A table of surface energy and mean nearest-neighbour distance for films that contain palladium

The surface energy and mean nearest-neighbour distance of 11 films that contain palladium fill the table below. None of these numbers is measured. SevenNet computes them all with SevenNet-l3i5.

| crystal | crystal structure | film | surface energy (J/m²) | mean nearest-neighbour distance (Å) |
|---|---|---|---|---|
| PdF2(001) | rutile | 5.2 Å | 0.5 | 2.04 |
| Pd4S(001) | P-42_1c | 11.1 Å | 1.0 | 2.30 |
| Co3Pd(100) | Imm2 | 7.7 Å | 2.1 | 2.37 |
| NiPdGe(001) | P4/nmm | 12.4 Å | 1.2 | 2.46 |
| PdSe2(001) | Pa-3 | 9.3 Å | 0.0 | 2.48 |
| PdGe(010) | Pnma | 7.1 Å | 0.8 | 2.50 |
| PdIrGe(100) | P4/nmm | 5.7 Å | 1.3 | 2.52 |
| Ni3Pd2(110) | I4/mmm | 5.7 Å | 1.7 | 2.53 |
| PdSb2(001) | Pa-3 | 9.7 Å | 0.3 | 2.69 |
| In3Pd2(0001) | P-3m1 | 5.6 Å | 0.6 | 2.81 |
| Ho2ZnPd(110) | P4/mmm | 5.0 Å | 0.6 | 2.85 |

Co3Pd(100) has the highest surface energy in the table, 2.1 J/m², while PdSe2(001) has the lowest, 0.0 J/m². In these crystals, the surface energy does not follow the mean nearest-neighbour distance in any clear way.